Calculations with MACE-MPA-0 in MACE 0.3.16 gave the bulk modulus and minimum optical phonon frequency of the 13 crystals of two elements listed here. The column for mean atomic mass was derived from the chemical formula, not calculated.

| crystal | structure | mean atomic mass (u) | bulk modulus (GPa) | min. optical phonon at Γ (cm⁻¹) |
|---|---|---|---|---|
| Cu4Pt | R-3m | 90 | 156.87 | 54.3 |
| CuAg | P2_1/m | 86 | 99.17 | 46.6 |
| Ni2Pd | CdI2 type | 75 | 188.54 | 97.2 |
| CoCu3 | Imm2 | 62 | 145.13 | 104.0 |
| MnFe2 | P-3m1 | 56 | 114.89 | 127.6 |
| SiGe | I-4m2 | 50 | 79.17 | 93.2 |
| Zn2Be | Amm2 | 47 | 86.68 | 66.4 |
| GaN | wurtzite | 42 | 155.22 | 136.2 |
| SrO2 | I4/mmm | 40 | 82.82 | 98.5 |
| V3C2 | Pnma | 35 | 319.93 | 112.9 |
| BaB6 | Pm-3m | 29 | 167.43 | 186.4 |
| BP | wurtzite | 21 | 145.59 | 193.5 |
| SiO2 | rutile | 20 | 281.15 | 232.6 |

- SiO2 had the highest minimum optical phonon frequency in the table (232.6 cm⁻¹), and CuAg had the lowest minimum optical phonon frequency (46.6 cm⁻¹).
- Mean atomic mass and minimum optical phonon frequency tended to move in opposite directions: where the mean atomic mass was higher, the minimum optical phonon frequency was mostly lower.
- CoCu3 was an exception when compared with Zn2Be. Its mean atomic mass was higher, 62 u against 47 u, and yet its minimum optical phonon frequency was higher, 104.0 cm⁻¹ against 66.4 cm⁻¹.
- The mean minimum optical phonon frequency was 68.3 cm⁻¹ for the 3 crystals that contain copper, and 134.4 cm⁻¹ for the rest.